# Results for crystals of space group R3m that contain sulfur: bulk modulus, minimum optical phonon frequency and maximum zone-centre phonon frequency without LO shift

The table lists the bulk modulus, minimum optical phonon frequency and maximum zone-centre phonon frequency without LO shift of 11 crystals of space group R3m that contain sulfur, as calculated with LDA in SIESTA.

<table>
<tr><th>crystal</th><th>bulk modulus (GPa)</th><th>min. optical phonon at Γ (cm⁻¹)</th><th>max. phonon at Γ, no LO shift (cm⁻¹)</th></tr>
<tr><td>Ga4TeSe2S</td><td>35</td><td>20.89</td><td>321.93</td></tr>
<tr><td>In4TeSe2S</td><td>34</td><td>22.13</td><td>254.88</td></tr>
<tr><td>Al4TeSe2S</td><td>33</td><td>22.17</td><td>466.27</td></tr>
<tr><td>CuPbTeS</td><td>53</td><td>23.57</td><td>334.02</td></tr>
<tr><td>Cd2Sn2Se3S</td><td>70</td><td>55.55</td><td>215.06</td></tr>
<tr><td>Al2SeS</td><td>36</td><td>74.39</td><td>486.53</td></tr>
<tr><td>MgPbSeS</td><td>66</td><td>81.19</td><td>240.88</td></tr>
<tr><td>TaNb3S8</td><td>63</td><td>94.60</td><td>393.04</td></tr>
<tr><td>ReTeS</td><td>65</td><td>105.98</td><td>384.72</td></tr>
<tr><td>ReSeS</td><td>59</td><td>151.61</td><td>374.77</td></tr>
<tr><td>MoTeS</td><td>66</td><td>162.49</td><td>415.79</td></tr>
</table>

The minimum optical phonon frequency ranges from 20.89 cm⁻¹ for Ga4TeSe2S to 162.49 cm⁻¹ for MoTeS. Crystals with a higher bulk modulus mostly have a higher minimum optical phonon frequency as well. Not all crystals follow this pattern. For Cd2Sn2Se3S, the bulk modulus is 70 GPa and thus higher than the 59 GPa of ReSeS, while the minimum optical phonon frequency of Cd2Sn2Se3S (55.55 cm⁻¹) is lower than that of ReSeS (151.61 cm⁻¹).